Electron affinity, minimum direct gap and ionisation energy of films with (100) faces

Below are HSE06@PBE values of electron affinity, minimum direct gap and ionisation energy for 9 films with (100) faces, obtained with GPAW. The calculations use structures previously relaxed with PBEsol.

```
crystal            crystal structure    film  electron affinity (eV)  minimum direct gap (eV)  ionisation energy (eV)
SnO2(100)                   P4_2/mnm   4.8 Å                    6.08                    3.429                   9.340
NbNO(100)                     I4_1md   3.9 Å                    4.24                    3.367                   7.525
Al2Ga2P3Cl3(100)                  C2  20.5 Å                    4.09                    2.057                   6.035
K2PtH4(100)                   I4/mmm   5.7 Å                    1.49                    4.262                   5.724
Zn2HgTe2Se(100)                 Imm2   8.6 Å                    3.75                    1.941                   5.687
AlGa2As3(100)                   Imm2   8.1 Å                    3.79                    1.906                   5.473
AlGaAg2As2I2(100)                 C2   9.2 Å                    4.08                    1.484                   5.245
RbLiS(100)                    P4/nmm  13.1 Å                    1.33                    3.277                   4.545
Ba2CdAs2(100)                 Cmc2_1   6.8 Å                    2.57                    1.337                   3.819
```

Among these crystals, SnO2(100) shows the largest electron affinity and RbLiS(100) the smallest, with 6.08 eV and 1.33 eV. Electron affinity and ionisation energy tend to increase together across the table. One departure: AlGaAg2As2I2(100) exceeds K2PtH4(100) in electron affinity (4.08 eV against 1.49 eV), while its ionisation energy of 5.245 eV is lower than the 5.724 eV of K2PtH4(100).